The table lists 15 films with (001) faces that contain oxygen with their ionisation energy, minimum direct gap and mean nearest-neighbour distance. All values were calculated with PBE in VASP 6.6.1.

```
crystal         crystal structure                     film  ionisation energy (eV)  minimum direct gap (eV)  mean nearest-neighbour distance (Å)
NaBiO2(001)                  C2/c                    4.8 Å                    4.76                    2.374                               2.1485
Ti2Ge3O10(001)                  –   7 Å, Ti at the surface                    5.44                    1.654                               1.8718
PbCO3(001)                   Pnma                   12.8 Å                    5.90                    3.254                               1.5503
HfCdO3(001)                  C2/m                    7.1 Å                    6.19                    2.692                               2.0479
ZrTiO4(001)                  P2/c                    7.7 Å                    6.20                    2.445                               1.9331
Hf5Se2O8(001)                   –  13 Å, Se at the surface                    6.21                    2.183                               2.1315
LuTaO4(001)                  P2/c                    7.9 Å                    6.30                    3.194                               1.9479
TaNO(001)                  P2_1/c                    5.1 Å                    6.41                    1.872                               1.9286
Al4GeO8(001)                 C2/m                    7.6 Å                    6.59                    1.689                               1.7969
MgGeO3(001)                  C2/m                    5.9 Å                    6.72                    2.450                               1.9056
TaAlO4(001)                  P2/c                    9.9 Å                    6.75                    2.966                               1.8780
AlGaO3(001)                  C2/m                   11.2 Å                    6.96                    1.492                               1.8368
KClO4(001)                   Pnma                   11.2 Å                    7.37                    5.436                               1.7010
MgTa2O6(001)             P4_2/mnm                    4.6 Å                    7.51                    1.632                               1.8810
SiO2(001)                       –    9 Å, O at the surface                    8.09                    3.619                               1.5962
```

For these crystals, the minimum direct gap and the mean nearest-neighbour distance do not seem to be related. Compare PbCO3(001) with LuTaO4(001). Their minimum direct gap is close, 3.254 eV and 3.194 eV. But the mean nearest-neighbour distance is 1.5503 Å for PbCO3(001) and 1.9479 Å for LuTaO4(001).